### Point defects in crystals that contain cadmium: substitution energy and maximum gap near the Fermi level

Calculated quantities: substitution energy and maximum gap near the Fermi level. Set: 9 point defects in crystals that contain cadmium. Method: r2SCAN. Program: GPAW.

\begin{tabular}{lrrrr}
\hline
crystal & crystal structure & defect & substitution energy (eV) & max. gap near the Fermi level (eV) \\
\hline
CdZnS2 & P-4m2 & Al-doped, cell of 32 atoms & 0.39 & 1.9 \\
MgCdS2 & P4/mmm & I-doped, cell of 32 atoms & 1.89 & 0.7 \\
CdTe & zinc blende & Li-doped, cell of 32 atoms & -0.01 & 1.3 \\
CdS2 & Pa-3 & Se-doped, cell of 24 atoms & 0.16 & 1.5 \\
CdAs2 & I4\_122 & Cu-doped, cell of 24 atoms & 1.25 & 0.6 \\
CdHgS2 & P-4m2 & Au-doped, cell of 32 atoms & 2.61 & 0.3 \\
K4CdAs2 & R-3m & Sr-doped, cell of 28 atoms & -0.27 & 0.9 \\
CdSiAs2 & I-42d & In-doped, cell of 32 atoms & 0.82 & 0.8 \\
CsCdF3 & cubic perovskite & Mg-doped, cell of 35 atoms & -3.81 & 4.4 \\
\hline
\end{tabular}

Maximum gap near the Fermi level ranges from 0.3 eV for Au-doped CdHgS2 to 4.4 eV for Mg-doped CsCdF3. A higher substitution energy is mostly accompanied by a smaller maximum gap near the Fermi level. Al-doped CdZnS2 and Sr-doped K4CdAs2 deviate from this tendency. Al-doped CdZnS2 has the higher substitution energy of the two (0.39 eV against −0.27 eV), yet its maximum gap near the Fermi level is larger than that of Sr-doped K4CdAs2 (1.9 eV against 0.9 eV).

Conditions: neutral defects. Reference for exchanged atoms: the pure elements.